## Calculated effective hole mass, band gap and volume per atom for crystals that contain tellurium

With rVV10 in the unnamed code, we calculate the effective hole mass, band gap and volume per atom of 7 crystals that contain tellurium and list them below.

| crystal | structure | hole mass (mₑ) | band gap (eV) | volume per atom (Å³) |
|---|---|---|---|---|
| ScSiTe3 | P-31m | 0.321 | 0.527 | 31.123 |
| Al4Si4TeS3 | Pm | 0.456 | 1.270 | 23.605 |
| Te2C | Pnma | 0.539 | 0.465 | 33.564 |
| SiTeS | Ima2 | 0.864 | 0.636 | 30.284 |
| W3Te4S2 | P1 | 1.141 | 0.744 | 24.378 |
| WMoTe4 | Cmm2 | 1.568 | 0.807 | 27.111 |
| TeH4CN2 | Pnma | 1.642 | 2.333 | 13.702 |

We find the largest band gap for TeH4CN2, at 2.333 eV, and the smallest band gap for Te2C, at 0.465 eV. The volume per atom and the band gap mostly move in opposite directions in this table. Compare WMoTe4 and W3Te4S2. The volume per atom of WMoTe4 is larger, 27.111 Å³ against 24.378 Å³, but its band gap is larger: 0.807 eV against 0.744 eV.